Outward shift of the neighbours and maximum shift of a host atom of point defects in crystals that contain hafnium

For 11 point defects in crystals that contain hafnium, the table gives the outward shift of the neighbours and maximum shift of a host atom as calculated in MACE 0.3.16 at the MACE-MPA-0 level.

```
crystal    crystal structure                                                               defect  mean outward shift of neighbours (Å)  max. shift of a host atom (Å)
HfGeSn2O8               Cmm2                    Hf-on-Sn antisite (site 2 of 2), cell of 24 atoms                                   0.0                           0.01
HfNbN2                 P-3m1                           N vacancy (next to 6 Hf), cell of 31 atoms                                   0.0                           0.03
ZrHf4N5                 R-3m                    Zr-on-Hf antisite (site 2 of 2), cell of 30 atoms                                   0.1                           0.06
HfTaNbC3                P3m1                                         Nb vacancy, cell of 23 atoms                                   0.1                           0.06
HfTi5N6                 P2/m                            N vacancy (site 3 of 4), cell of 23 atoms                                   0.1                           0.08
Hf3TiO8                P-43m                            O vacancy (4-fold site), cell of 23 atoms                                   0.0                           0.10
HfRu                    Cmmm  Hf vacancy, −2% biaxial strain in the (110) plane, cell of 31 atoms                                   0.0                           0.12
Ba2HfO4               I4/mmm                           O vacancy (next to 1 Hf), cell of 34 atoms                                   0.2                           0.19
Hf2NbVO8                Cmm2                            O vacancy (site 4 of 4), cell of 23 atoms                                   0.2                           0.34
Hf2SeS3                    –                     S vacancy (site 1 of 3), sheet, cell of 35 atoms                                   0.4                           0.36
Hf3WO8                  Amm2                           Hf vacancy (site 1 of 2), cell of 23 atoms                                   0.2                           0.93
```

Compared pair by pair, the crystal whose maximum shift of a host atom is larger usually has the larger outward shift of the neighbours too. The tendency does not hold for the Hf vacancy in HfRu and the Zr-on-Hf antisite in ZrHf4N5. Although the Hf vacancy in HfRu has a larger maximum shift of a host atom (0.12 Å against 0.06 Å), its outward shift of the neighbours of 0.0 Å is smaller than the 0.1 Å of the Zr-on-Hf antisite in ZrHf4N5. The Hf vacancy in Hf3WO8 has the largest maximum shift of a host atom in the table, 0.93 Å, and the Hf-on-Sn antisite in HfGeSn2O8 has the smallest maximum shift of a host atom, 0.01 Å.